The values in the table are not measured but calculated: maximum zone-centre phonon frequency without LO shift and transverse speed of sound for 10 crystals of space group Cmmm, obtained with CHGNet 0.3.0 in the chgnet package.

```
crystal    max. phonon at Γ, no LO shift (cm⁻¹)  transverse speed of sound (km/s)
TaRuO4                                    614.9                               2.1
CoNiF4                                    393.4                               2.2
MgCoF4                                    411.0                               2.7
GeSnO4                                    734.5                               3.3
HfTi2NbO8                                 644.2                               3.3
W2SnO8                                    839.2                               3.6
NbW2O8                                    840.5                               3.7
Re2MoO9                                   727.2                               3.8
SnSiO4                                    793.7                               3.8
MoTe2O9                                   892.3                               4.1
```

If we order the crystals by transverse speed of sound, the maximum zone-centre phonon frequency without LO shift mostly increases along the list as well. A case that runs against it is Re2MoO9, whose transverse speed of sound of 3.8 km/s exceeds the 3.6 km/s of W2SnO8, while its maximum zone-centre phonon frequency without LO shift of 727.2 cm⁻¹ is lower than the value for W2SnO8, 839.2 cm⁻¹. Of the crystals in the table, MoTe2O9 has the highest transverse speed of sound, 4.1 km/s, and TaRuO4 the lowest, 2.1 km/s.